Calculations with PET-MAD-S 1.6 in UPET 0.3.1 give the maximum zone-centre phonon frequency without LO shift, longitudinal speed of sound and Debye temperature of the 16 crystals of space group P3m1 collected in the table. The column for mean atomic mass is included for comparison. It is fixed by the formula rather than obtained from the calculations.

```
crystal     max. phonon at Γ, no LO shift (cm⁻¹)  longitudinal speed of sound (km/s)  mean atomic mass (u)  elastic Debye temperature (K)
B4PN3                                    1156.26                                13.4                 14.53                         1440.4
Nb2MoCN2                                  675.52                                 8.0                 53.63                          716.6
Sc3AlIn2N6                                732.14                                 6.8                 39.63                          465.6
Al3In3PN5                                 791.92                                 6.6                 43.87                          459.8
WMoSiC                                    642.80                                 6.5                 79.97                          521.2
Hf2MoCN2                                  664.93                                 5.7                 82.16                          461.9
Ga3In3AsP5                                375.97                                 5.0                 65.29                          329.0
Mg4TeSe2S                                 371.94                                 4.6                 51.85                          255.7
AlCuAgIr                                  388.35                                 4.6                 97.65                          336.1
CuAgRhIr                                  235.13                                 4.5                116.64                          333.1
In3AsPN                                   512.98                                 4.5                 77.39                          274.9
GaIn2As2P                                 347.09                                 4.4                 80.03                          273.4
BaZn2TeC                                  546.48                                 3.9                 81.54                          251.4
GaInSb2                                   204.78                                 3.7                107.02                          219.6
K2Sn2SbP                                  271.14                                 3.6                 78.06                          216.3
Hg4TeS3                                   270.91                                 3.0                128.27                          147.7
```

Crystals with a higher maximum zone-centre phonon frequency without LO shift mostly have a higher longitudinal speed of sound as well. Compare BaZn2TeC with Mg4TeSe2S. The maximum zone-centre phonon frequency without LO shift of BaZn2TeC is 546.48 cm⁻¹, that of Mg4TeSe2S 371.94 cm⁻¹, and yet the longitudinal speed of sound of BaZn2TeC (3.9 km/s) is lower than that of Mg4TeSe2S (4.6 km/s). Of all the crystals listed, B4PN3 has the highest maximum zone-centre phonon frequency without LO shift (1156.26 cm⁻¹) and GaInSb2 the lowest (204.78 cm⁻¹). Averaged over the 6 crystals that contain nitrogen, the maximum zone-centre phonon frequency without LO shift is 755.62 cm⁻¹. Over the remaining crystals it is 365.46 cm⁻¹.